For 18 crystals that contain cadmium I calculated the band gaps with LDA, running the calculations in GPAW 26.7.0. The results are in the table that follows. Before these calculations, I relaxed the crystal structures with PBEsol. The mean atomic mass is not a result of the calculations. It follows from the formula.

| crystal | mean atomic mass (u) | band gap (eV) |
|---|---|---|
| CdTiO3 (Imma) | 41.65 | 1.8 |
| MgZnCdO3 (P3m1) | 41.68 | 1.1 |
| HfCdSi2O7 (C2) | 41.73 | 3.6 |
| SrCdAs2O7 (P-1) | 41.99 | 2.4 |
| Zn5CdO6 (R3) | 44.61 | 0.4 |
| BaCdAs2O7 (P-1) | 46.51 | 2.5 |
| Cs2CdS2O6 (R-3m) | 48.94 | 3.1 |
| In2CdGeO6 (R3) | 51.07 | 0.9 |
| CdSnO3 (Cm) | 55.82 | 0.1 |
| Na2Cd3S4 (P-43m) | 56.83 | 1.2 |
| LiCdAs (half-Heusler) | 64.76 | 0.0 |
| Na2CdSnSe3S (Cm) | 68.26 | 0.7 |
| Cd2SeS (R-3m) | 83.96 | 0.0 |
| Mg3ZnCdTe5 (Pm) | 88.87 | 1.3 |
| CaTiCd4Sb4 (P2/m) | 102.46 | 0.0 |
| CdNiSn8 (C222) | 112.08 | 0.0 |
| Cd2Pb4TeSe4S (Amm2) | 127.43 | 0.0 |
| CdHg3Te4 (P-4m2) | 153.07 | 0.0 |

On the whole, the band gap is smaller where the mean atomic mass is higher, though not in every case. Compare Cs2CdS2O6 with MgZnCdO3. Although Cs2CdS2O6 has the higher mean atomic mass, 48.94 u against 41.68 u, its band gap of 3.1 eV is larger than that of MgZnCdO3, 1.1 eV. The mean band gap is 1.8 eV for the 9 crystals that contain oxygen and 0.4 eV for all other crystals here.